# Mean nearest-neighbour distance, formation energy and density of crystals of space group P-3m1

VASP calculations with LAK supplied the mean nearest-neighbour distance, formation energy and density of the 8 crystals of space group P-3m1 tabulated below. The mean atomic mass is not a calculated result. It follows from the chemical formula.

| crystal | mean atomic mass (u) | mean nearest-neighbour distance (Å) | formation energy (eV/atom) | density (g/cm³) |
|---|---|---|---|---|
| Ca2NCl | 32 | 2.5827 | -1.719 | 2.8 |
| Ca2HN | 24 | 2.4800 | -0.806 | 2.4 |
| HfNb2C3 | 67 | 2.2815 | -0.742 | 9.2 |
| Ta2VC3 | 75 | 2.1861 | -0.597 | 11.7 |
| Al2AsP | 40 | 2.5658 | -0.238 | 3.9 |
| VMoC2 | 43 | 2.1531 | -0.079 | 7.0 |
| Si2Sn | 58 | 2.4851 | 0.268 | 3.9 |
| Al2PbC2 | 57 | 2.2295 | 0.330 | 6.5 |

Ca2NCl shows the largest mean nearest-neighbour distance in the table (2.5827 Å), while VMoC2 shows the smallest (2.1531 Å). The mean nearest-neighbour distance and the density mostly move in opposite directions in this table. Compared with Ca2HN, Al2AsP has a larger mean nearest-neighbour distance, 2.5658 Å against 2.4800 Å. Even so, its density of 3.9 g/cm³ is higher than that of Ca2HN, 2.4 g/cm³.